Below are 12 films that contain silicon. For each, the density of states near the Fermi level and work function were calculated. The calculations used PBEsol in GPAW. All structures had first been relaxed with PBE.

| crystal | crystal structure | film | DOS within 0.2 eV of the Fermi level (states/eV per atom) | work function (eV) |
|---|---|---|---|---|
| Ni2SiGe(001) | – | 12 Å, Ge at the surface | 0.45 | 4.520 |
| WMoSi4(100) | Cmmm | 9.1 Å | 0.46 | 4.388 |
| TaIrSi2(110) | Pmn2_1 | 10.0 Å | 0.47 | 4.726 |
| NiSi(001) | – | 8 Å, Si at the surface | 0.47 | 4.556 |
| CoNiSiGe(001) | P2_1 | 13.8 Å | 0.50 | 4.581 |
| TiPtSi2(100) | Pmn2_1 | 8.1 Å | 0.50 | 4.491 |
| TiTaSi2(100) | – | 7 Å, Ti at the surface | 0.72 | 4.156 |
| HfTiSi2(110) | Pmc2_1 | 9.0 Å | 0.75 | 3.469 |
| TiSiGe(001) | C2/c | 4.4 Å | 0.76 | 3.972 |
| TiTaSiGe(100) | Pmmn | 3.6 Å | 0.78 | 4.088 |
| TiCoSi(001) | Pnma | 13.8 Å | 1.05 | 3.808 |
| TiSi(001) | Pnma | 7.5 Å | 1.06 | 4.122 |

The work function ranges from 3.469 eV for HfTiSi2(110) to 4.726 eV for TaIrSi2(110). In most pairs of crystals, the one with the higher density of states near the Fermi level has the smaller work function. TiSi(001) and HfTiSi2(110) break the tendency. With 1.06 states/eV per atom, the density of states near the Fermi level of TiSi(001) is higher than the 0.75 states/eV per atom of HfTiSi2(110). Its work function, 4.122 eV, is larger than the 3.469 eV of HfTiSi2(110). Another counterexample is CoNiSiGe(001) compared with WMoSi4(100). CoNiSiGe(001) has the higher density of states near the Fermi level (0.50 states/eV per atom vs. 0.46 states/eV per atom). Its work function is larger (4.581 eV vs. 4.388 eV).